# Results for point defects in crystals that contain nitrogen, maximum atomic spin moment and gap between filled and empty levels

The table below gives the maximum atomic spin moment and gap between filled and empty levels of 9 point defects in crystals that contain nitrogen, all calculated with PBE in GPAW 26.7.0.

```json
[
  {"crystal": "Si2GeN4", "crystal structure": "Pm", "defect": "12.5% C", "max. spin moment of an atom (μB)": 0.23, "gap between filled and empty levels (eV)": 0.19},
  {"crystal": "Si2N2O", "crystal structure": "Cmc2_1", "defect": "B-doped, cell of 30 atoms", "max. spin moment of an atom (μB)": 0.11, "gap between filled and empty levels (eV)": 0.03},
  {"crystal": "ScAlN2", "crystal structure": "P3m1", "defect": "S-doped, cell of 36 atoms", "max. spin moment of an atom (μB)": 0.14, "gap between filled and empty levels (eV)": 0.00},
  {"crystal": "AlN", "crystal structure": "wurtzite", "defect": "N vacancy, −1.5% biaxial strain in the (0001) plane, cell of 35 atoms", "max. spin moment of an atom (μB)": 0.10, "gap between filled and empty levels (eV)": 0.06},
  {"crystal": "NiN2O6", "crystal structure": "Pa-3", "defect": "O vacancy, cell of 35 atoms", "max. spin moment of an atom (μB)": 1.61, "gap between filled and empty levels (eV)": 0.76},
  {"crystal": "Zr3Hf3N4O6", "crystal structure": "Cm", "defect": "12.5% C", "max. spin moment of an atom (μB)": 0.17, "gap between filled and empty levels (eV)": 0.11},
  {"crystal": "ScAlGa2N4", "crystal structure": "P-42m", "defect": "25% C", "max. spin moment of an atom (μB)": 0.22, "gap between filled and empty levels (eV)": 0.37},
  {"crystal": "Mg2GeSnN4", "crystal structure": "Pc", "defect": "12.5% C", "max. spin moment of an atom (μB)": 0.22, "gap between filled and empty levels (eV)": 0.40},
  {"crystal": "BN", "crystal structure": "I-4m2", "defect": "N vacancy, −2% biaxial strain in the (001) plane, cell of 31 atoms", "max. spin moment of an atom (μB)": 0.05, "gap between filled and empty levels (eV)": 0.15}
]
```

As a tendency, a larger gap between filled and empty levels goes with a larger maximum atomic spin moment. Compare the N vacancy in BN with S-doped ScAlN2: gap between filled and empty levels 0.15 eV against 0.00 eV, maximum atomic spin moment 0.05 μB against 0.14 μB. The gap between filled and empty levels of the N vacancy in BN is larger, and still its maximum atomic spin moment is smaller. For the 3 crystals that contain oxygen, the maximum atomic spin moment averages 0.63 μB. The remaining crystals average 0.16 μB.